# Oxygen interstitials and their maximum shift of a host atom and density of states near the Fermi level

The following table gives the maximum shift of a host atom and density of states near the Fermi level of 11 oxygen interstitials, as calculated with r2SCAN in VASP.

| crystal | crystal structure | defect | max. shift of a host atom (Å) | DOS within 0.4 eV of the Fermi level (states/eV per atom) |
|---|---|---|---|---|
| Si7C | Amm2 | O interstitial, cell of 33 atoms | 0.386 | 0.068 |
| Hf5C4N | R-3m | O interstitial, cell of 31 atoms | 0.246 | 0.147 |
| TaWMo2Si8 | Pmmm | O interstitial, cell of 25 atoms | 0.162 | 0.185 |
| Zr3MoC4 | R-3m | O interstitial, cell of 33 atoms | 0.243 | 0.224 |
| HfTiCN | R3m | O interstitial, cell of 29 atoms | 0.305 | 0.232 |
| YB2 | P6/mmm | O interstitial, cell of 25 atoms | 0.427 | 0.253 |
| HfNbCN | R3m | O interstitial, cell of 29 atoms | 0.312 | 0.287 |
| TaNbCN | R3m | O interstitial, cell of 29 atoms | 0.349 | 0.290 |
| IrO2 | P4_2/mnm | O interstitial, cell of 25 atoms | 0.691 | 0.454 |
| Ir3RuO8 | Immm | O interstitial, cell of 25 atoms | 0.656 | 0.473 |
| Hf2Cu | I4/mmm | O interstitial, cell of 28 atoms | 0.107 | 0.542 |

The values in the table gave no indication that the density of states near the Fermi level depended on the maximum shift of a host atom in a systematic way. The density of states near the Fermi level was highest for the O interstitial in Hf2Cu, at 0.542 states/eV per atom, and lowest for the O interstitial in Si7C, at 0.068 states/eV per atom.